Here we compare 8 films with (11-20) faces. For each, the table gives the band gap and surface energy. These were calculated with PBE, using Quantum ESPRESSO.

| crystal | crystal structure | film | band gap (eV) | surface energy (J/m²) |
|---|---|---|---|---|
| Al2Ga3As3P2(11-20) | R3m | 6.0 Å | 0.4 | 0.7 |
| Al2GaIn2Sb5(11-20) | R3m | 6.8 Å | 0.2 | 0.4 |
| Zn3TeSeS(11-20) | P3m1 | 6.1 Å | 1.9 | 0.3 |
| Ti4InSbC2(11-20) | P-6m2 | 4.8 Å | 0.0 | 1.9 |
| TaVC(11-20) | P3m1 | 7.6 Å | 0.0 | 3.3 |
| Zn2BeHg2Te5(11-20) | R3m | 8.8 Å | 1.1 | 0.1 |
| Al(11-20) | hcp | 8.5 Å | 0.0 | 0.9 |
| TiSi3C4(11-20) | P3m1 | 7.8 Å | 0.8 | 2.2 |

Of all crystals in the table, TaVC(11-20) has the highest surface energy, at 3.3 J/m². The lowest surface energy belongs to Zn2BeHg2Te5(11-20), at 0.1 J/m². The surface energy and the band gap tend to move in opposite directions. A higher surface energy mostly comes with a smaller band gap. Compare TiSi3C4(11-20) with Al2GaIn2Sb5(11-20). The surface energy of TiSi3C4(11-20) is higher, 2.2 J/m² against 0.4 J/m². But the band gap of TiSi3C4(11-20) is larger, 0.8 eV against 0.2 eV. Consider the 3 crystals that contain carbon. Their surface energy averages 2.5 J/m². For all other crystals, the average is 0.5 J/m².